## Volume per atom and density of crystals that contain oxygen: calculated values

For each of 8 crystals that contain oxygen, the volume per atom and density were calculated with RPBE using GPAW and are given in the table below.

| crystal | volume per atom (Å³) | density (g/cm³) |
|---|---|---|
| SiO2 (P6_422) | 14.5 | 2.3 |
| Cu2O (Pn-3m) | 14.0 | 5.7 |
| ZnO (wurtzite) | 12.8 | 5.3 |
| FeO (rock salt) | 10.4 | 5.7 |
| CuO (NiAs type) | 10.1 | 6.5 |
| NiO (rock salt) | 10.0 | 6.2 |
| CoO (rock salt) | 9.9 | 6.3 |
| CoO (WC type) | 9.8 | 6.4 |

Crystals with a higher density mostly have a smaller volume per atom. Compare CuO and CoO (rock salt). The density is 6.5 g/cm³ for CuO and 6.3 g/cm³ for CoO (rock salt), and the volume per atom is 10.1 Å³ for CuO and 9.9 Å³ for CoO (rock salt). The crystal with the higher density thus has the larger volume per atom, against the tendency. The larger volume per atom of CuO would lower its density. Its mean atomic mass of 39.8 u, against 37.5 u for CoO (rock salt), raises it by more. Density being mean atomic mass divided by volume per atom, CuO ends up the denser crystal. SiO2 has the largest volume per atom in the table, 14.5 Å³, and CoO (WC type) the smallest, 9.8 Å³.